Listed are 14 crystals of space group Imm2 that contain nitrogen with their formation energy, band gap and effective hole mass, as calculated by PBE in VASP 6.6.1. The column of mean atomic mass is derived from the chemical formula alone.

```
crystal     formation energy (eV/atom)  mean atomic mass (u)  band gap (eV)  hole mass (mₑ)
Y2Sc3Al2N7                       −1.50                    33          0.454            0.39
Y2Sc3Ga2N7                       −1.22                    39          0.782            0.43
Ga2InN3                          −0.25                    49          0.566            0.19
Si3Ge3N8                         −0.41                    30          2.103            0.77
Y2Sc3In2N7                       −1.17                    46          0.976            0.46
YScAl3N5                         −1.22                    28          1.069            0.40
Ga2B3PN4                         −0.36                    26          0.991            0.40
Al6GaAs6N                        −0.44                    50          0.959            0.21
YAlGaN3                          −0.81                    38          1.368            0.42
AlGa2P2N                         −0.42                    40          0.376            0.21
Sc4AlIn2N7                       −1.09                    38          1.057            0.64
ScAlInN3                         −0.80                    38          1.864            0.49
YSc4AlInN7                       −1.35                    36          0.691            0.43
YAlInN3                          −0.70                    45          1.199            0.43
```

A larger effective hole mass mostly goes with a larger band gap. An exception is seen for Y2Sc3In2N7 and YAlGaN3: Y2Sc3In2N7 has the larger effective hole mass of the two (0.46 mₑ against 0.42 mₑ), yet its band gap is smaller (0.976 eV against 1.368 eV). Averaged over the 6 crystals that contain gallium, the effective hole mass is 0.31 mₑ. For the remaining crystals the average is 0.50 mₑ. With one element moved down its group and the rest kept, the effective hole mass grows step by step (Y2Sc3Al2N7 0.39 mₑ, Y2Sc3Ga2N7 0.43 mₑ, Y2Sc3In2N7 0.46 mₑ). Band gaps calculated with PBE are usually smaller than measured ones.